Crystals of four elements compared by band gaps

For 17 crystals of four elements, the table gives the band gaps as calculated with GLLB-SC in GPAW 26.7.0. Before these calculations, we relax the crystal structures with r2SCAN. The formula gives the mean atomic mass directly, independent of the calculations.

| crystal | structure | band gap (eV) | mean atomic mass (u) |
|---|---|---|---|
| Pb6Te3SeS2 | Cm | 1.4 | 147.4 |
| Hg2Pb6Se5S3 | Pm | 1.7 | 133.5 |
| Ba2GeTe2Se2 | P2_1/m | 1.8 | 108.6 |
| Ba2YInSe5 | Cmc2_1 | 2.4 | 97.0 |
| ZrSnTeS3 | P2 | 2.4 | 72.3 |
| MgCdHgS3 | P3m1 | 1.8 | 72.2 |
| ZnCdSeS | Pmc2_1 | 2.0 | 72.2 |
| MgIn4HgS8 | F-43m | 2.0 | 67.2 |
| Ba4NbInO8 | C2/m | 4.3 | 63.2 |
| HfNbNO3 | P2_1 | 4.4 | 55.6 |
| Al4SbAs2P | I-4 | 2.0 | 51.3 |
| Ta2NbVO10 | Pm | 2.9 | 47.6 |
| HgSn2C3N6 | C2/m | 2.9 | 46.5 |
| SrCaTi2O6 | Cmmm | 4.0 | 31.9 |
| Ti2SiSnO8 | Pmmm | 3.3 | 30.9 |
| Mg4TiSnO8 | F-43m | 5.8 | 28.0 |
| MgVAsO6 | Cm | 4.0 | 27.4 |

The mean atomic mass and the band gap mostly move in opposite directions in this table. Ba4NbInO8 and HgSn2C3N6 break the tendency. The mean atomic mass is higher for Ba4NbInO8 (63.2 u, against 46.5 u), while the band gap is larger for Ba4NbInO8 (4.3 eV, against 2.9 eV). Likewise, HfNbNO3 has a higher mean atomic mass than Ti2SiSnO8 (55.6 u against 30.9 u), and still its band gap of 4.4 eV is larger than the 3.3 eV we compute for Ti2SiSnO8. We find the largest band gap for Mg4TiSnO8, at 5.8 eV, and the smallest band gap for Pb6Te3SeS2, at 1.4 eV.